The following values of the ionisation energy, band gap and electron affinity refer to 15 films that contain germanium and were obtained from HSE06@PBE calculations performed with GPAW 26.7.0. Relaxation of the crystal structures had been carried out beforehand with PBE.

| crystal | crystal structure | film | ionisation energy (eV) | band gap (eV) | electron affinity (eV) |
|---|---|---|---|---|---|
| MgGeO3(001) | C2/m | 11.9 Å | 8.5 | 4.19 | 4.29 |
| SiGe4(001) | C2/m | 5.5 Å, H-capped | 5.6 | 2.75 | 2.83 |
| ZnGeP2(110) | I-42d | 3.9 Å | 6.2 | 2.04 | 4.16 |
| Ge2Sn2Te3Se(010) | Cm | 8.6 Å | 4.8 | 1.03 | 3.81 |
| KNaGeF6(110) | F-43m | 11.7 Å | 10.2 | 7.58 | 2.63 |
| GeSe2(100) | Fdd2 | 6.9 Å | 5.8 | 1.75 | 4.01 |
| Mg2Ge(111) | antifluorite | 11.1 Å | 3.5 | 0.96 | 2.57 |
| Ge2SnTe3(010) | Cm | 8.6 Å | 4.9 | 1.01 | 3.92 |
| Si4Ge(100) | C2/m | 11.3 Å, H-capped | 5.1 | 1.77 | 3.37 |
| Ge4SnTe4S(010) | Cm | 6.3 Å | 5.1 | 1.03 | 4.10 |
| Si5Ge(11-20) | P3m1 | 3.9 Å, H-capped | 5.5 | 2.84 | 2.68 |
| Si2Ge(001) | C2/m | 13.5 Å, H-capped | 4.8 | 1.37 | 3.44 |
| GeC(10-10) | wurtzite | 8.4 Å, H-capped | 5.0 | 3.60 | 1.37 |
| HfGeO4(010) | Cmmm | 6.7 Å | 8.8 | 3.67 | 5.14 |
| GeO2(100) | Pbcn | 6.6 Å | 9.8 | 3.48 | 6.29 |

In general, a larger band gap goes together with a higher ionisation energy in this set, although the relation is not strict. GeC(10-10) and GeSe2(100) illustrate that the relation is not strict: GeC(10-10) has the larger band gap of the two (3.60 eV against 1.75 eV), yet the lower ionisation energy (5.0 eV against 5.8 eV). A similar band gap does not imply a similar ionisation energy: GeC(10-10) and HfGeO4(010), at 3.60 eV and 3.67 eV, have ionisation energy values of 5.0 eV and 8.8 eV. The band gap ranges from 0.96 eV for Mg2Ge(111) to 7.58 eV for KNaGeF6(110).